All entries in the table come from r2SCAN calculations in the unnamed code and give the mean nearest-neighbour distance, elastic constant C11 and elastic constant C13 of 11 crystals of space group P4/nmm.

```
crystal  mean nearest-neighbour distance (Å)  C11 (GPa)  C13 (GPa)
HfNbN                                 2.1964      357.0        153
LaMgBN                                1.9713      142.3         38
KMgBi                                 3.2200       53.2         12
LiAlSi                                2.5862      101.2         16
HfSiS                                 2.5994      271.2         82
ThSb2                                 3.1919      130.2         49
LaAuSb2                               3.0341      120.4         52
TaVN                                  2.1311      531.0        181
WO3                                   1.8169      354.8         88
TiRuGe                                2.5858      216.8        107
ZrNiP2                                2.4498      275.9        115
```

The largest mean nearest-neighbour distance in the table belongs to KMgBi (3.2200 Å), the smallest mean nearest-neighbour distance to WO3 (1.8169 Å). In most cases, the larger the mean nearest-neighbour distance, the lower the elastic constant C11. Compared with LaMgBN, ZrNiP2 has a larger mean nearest-neighbour distance (2.4498 Å versus 1.9713 Å) and yet a higher elastic constant C11 (275.9 GPa versus 142.3 GPa).